The maximum zone-centre phonon frequency without LO shift and band gap given here for 7 crystals that contain phosphorus come from rSCAN calculations in GPAW 26.7.0.

| crystal | structure | max. phonon at Γ, no LO shift (cm⁻¹) | band gap (eV) |
|---|---|---|---|
| GaBP2 | R3m | 730 | 0.691 |
| GaAlP2 | P-4m2 | 439 | 1.899 |
| LiZnP | half-Heusler | 379 | 1.592 |
| AlP | zinc blende | 440 | 1.921 |
| GaP | zinc blende | 370 | 1.909 |
| InP | zinc blende | 297 | 1.023 |
| Al4AsP3 | I-42m | 434 | 1.743 |

Knowing the maximum zone-centre phonon frequency without LO shift says little here about the band gap. The band gap averages 1.854 eV among the 3 crystals that contain aluminium and 1.304 eV among the others. The largest band gap belongs to AlP (1.921 eV), the smallest band gap to GaBP2 (0.691 eV).